Crystals of two elements: degree of spin polarisation near the Fermi level and net spin moment per atom

The table collects r2SCAN+rVV10 results from VASP for the degree of spin polarisation near the Fermi level and net spin moment per atom of 6 crystals of two elements. A relaxation with PBEsol provides the crystal structures used here. The calculations do not produce the mean atomic mass, which follows from the chemical formula.

```
crystal    structure  degree of spin polarisation (%)  net moment per atom (μB)  mean atomic mass (u)
FeW3           Fm-3m                             19.0                       0.5                 151.8
GdP        rock salt                             58.8                       3.5                  94.1
CrSb       NiAs type                             51.4                       1.5                  86.9
Fe3Pd     Cu3Au type                             74.3                       2.2                  68.5
NbFe2    cubic Laves                             31.8                       1.3                  68.2
Fe4N           Pm-3m                             64.5                       2.1                  47.5
```

Crystals with a larger net spin moment per atom tend to have a higher degree of spin polarisation near the Fermi level as well, although the trend is not strict. GdP departs from this trend: its net spin moment per atom is larger than that of Fe3Pd (3.5 μB against 2.2 μB), yet its degree of spin polarisation near the Fermi level is lower (58.8 % against 74.3 %). With 74.3 %, Fe3Pd tops the table in degree of spin polarisation near the Fermi level, and FeW3 comes last with 19.0 %.